Computed density of states near the Fermi level and linear thermal expansion coefficient at 300 K for a set of crystals that contain boron

Here you find 8 crystals that contain boron with their density of states near the Fermi level and linear thermal expansion coefficient at 300 K, each calculated with PBEsol in VASP.

| crystal | DOS within 0.2 eV of the Fermi level (states/eV per atom) | linear thermal expansion at 300 K (×10⁻⁶/K) |
|---|---|---|
| Ti3PbB (Pm-3m) | 0.746 | 8.2 |
| CrB (Cmcm) | 0.669 | 5.5 |
| NiB (Pnma) | 0.396 | 8.7 |
| Nb2BAs (P6_3/mmc) | 0.292 | 5.5 |
| InBP2 (P3m1) | 0.141 | 3.6 |
| AlB3P4 (P3m1) | 0.138 | 0.8 |
| InBAs2 (R3m) | 0.129 | 5.3 |
| InBP2 (R3m) | 0.098 | 5.0 |

- Of all entries, Ti3PbB shows the highest density of states near the Fermi level (0.746 states/eV per atom) and InBP2 (R3m) the lowest (0.098 states/eV per atom).
- In general, a higher density of states near the Fermi level goes with a larger linear thermal expansion coefficient at 300 K in this table.
- InBP2 (P3m1) does not fit this tendency: its density of states near the Fermi level is higher than that of InBAs2 (0.141 states/eV per atom against 0.129 states/eV per atom), yet its linear thermal expansion coefficient at 300 K is smaller, 3.6 ×10⁻⁶/K against 5.3 ×10⁻⁶/K.